# Crystals of space group P6/mmm that contain oxygen: volume per atom and density

The following table covers 7 crystals of space group P6/mmm that contain oxygen. Their volume per atom and density are not measured values but results of PBE calculations that I carried out with the unnamed code. I obtained the mean atomic mass from the formula, not from the calculations.

```json
[
  {"crystal": "Nb2SiO3", "volume per atom (Å³)": 18.3, "mean atomic mass (u)": 44, "density (g/cm³)": 3.97},
  {"crystal": "MgO", "volume per atom (Å³)": 20.1, "mean atomic mass (u)": 20, "density (g/cm³)": 1.67},
  {"crystal": "Hf3Ta2O", "volume per atom (Å³)": 30.3, "mean atomic mass (u)": 152, "density (g/cm³)": 8.34},
  {"crystal": "La2Zr2O", "volume per atom (Å³)": 38.0, "mean atomic mass (u)": 95, "density (g/cm³)": 4.16},
  {"crystal": "TaTlO2", "volume per atom (Å³)": 18.0, "mean atomic mass (u)": 104, "density (g/cm³)": 9.60},
  {"crystal": "SbTe2O3", "volume per atom (Å³)": 19.1, "mean atomic mass (u)": 71, "density (g/cm³)": 6.16},
  {"crystal": "CdO5", "volume per atom (Å³)": 20.9, "mean atomic mass (u)": 32, "density (g/cm³)": 2.55}
]
```

Across this set, the volume per atom gives no reliable indication of the density. Density can be written as mean atomic mass over volume per atom. Expressed in u and Å³, this ratio becomes a density in g/cm³ after multiplication by 1.6605. The volume per atom ranges from 18.0 Å³ for TaTlO2 to 38.0 Å³ for La2Zr2O. Nb2SiO3 and TaTlO2 have nearly the same volume per atom (18.3 Å³ and 18.0 Å³), yet their densities differ clearly: 3.97 g/cm³ against 9.60 g/cm³.